### Single layers that contain tellurium: calculated mean nearest-neighbour distance and band gap

We calculate the mean nearest-neighbour distance and band gap of 7 single layers that contain tellurium with PBE, using CP2K, and collect the results in the table below.

```
crystal	mean nearest-neighbour distance (Å)	band gap (eV)
WMo3Te4S4	2.532	0.9
W2MoTe2Se3S	2.545	1.3
TaNbTe2S2	2.573	0.0
TaWTe3S	2.588	0.0
ReMoTe4	2.719	0.0
TaWTe4	2.801	0.0
NbTe2	2.835	0.0
```

The mean nearest-neighbour distance is largest for NbTe2, at 2.835 Å, and smallest for WMo3Te4S4, at 2.532 Å. The mean nearest-neighbour distance and the band gap mostly move in opposite directions: where the mean nearest-neighbour distance is larger, the band gap is usually smaller. The tendency breaks for W2MoTe2Se3S and WMo3Te4S4. With 2.545 Å against 2.532 Å, the mean nearest-neighbour distance of W2MoTe2Se3S is larger, yet its band gap (1.3 eV) is larger than that of WMo3Te4S4 (0.9 eV).